The table below lists the maximum atomic spin moment and band gap of 8 crystals that contain oxygen, calculated with MS2 in GPAW. All calculations were performed on structures that had been relaxed beforehand with r2SCAN. The mean atomic mass is obtained from the composition and does not depend on the calculations.

```
crystal           mean atomic mass (u)  max. spin moment of an atom (μB)  band gap (eV)
MnHO2 (P2_1/c)                   21.99                              3.55           1.48
CrO2 (P4_2/mnm)                  28.00                              2.08           0.00
MnSO4 (Cmcm)                     25.17                              4.48           2.29
ZnCuSn2O6 (R3)                   46.23                              0.71           0.00
TaFePb2O6 (Pmm2)                 74.72                              4.03           0.00
BiFeO3 (R3c)                     62.56                              4.07           0.58
Sr2CuWO6 (Fm-3m)                 51.86                              0.70           0.00
MnZnC2O6 (R-3)                   24.03                              4.45           2.79
```

As a rule, the crystals whose maximum atomic spin moment is larger are also those whose band gap is larger. The tendency is not without exceptions. One departure from the trend concerns MnSO4 and MnZnC2O6. With a maximum atomic spin moment of 4.48 μB, MnSO4 lies above MnZnC2O6 at 4.45 μB, but its band gap, 2.29 eV, is smaller than that of MnZnC2O6, 2.79 eV. Averaged over the 3 crystals that contain manganese, the maximum atomic spin moment is 4.16 μB. For the others, the average is 2.32 μB. No crystal in the table exceeds the maximum atomic spin moment of MnSO4, which is 4.48 μB, and none falls below that of Sr2CuWO6, which is 0.70 μB. The calculations give no indication of whether each of these crystals can be produced. Some of them have so far been described only in theory.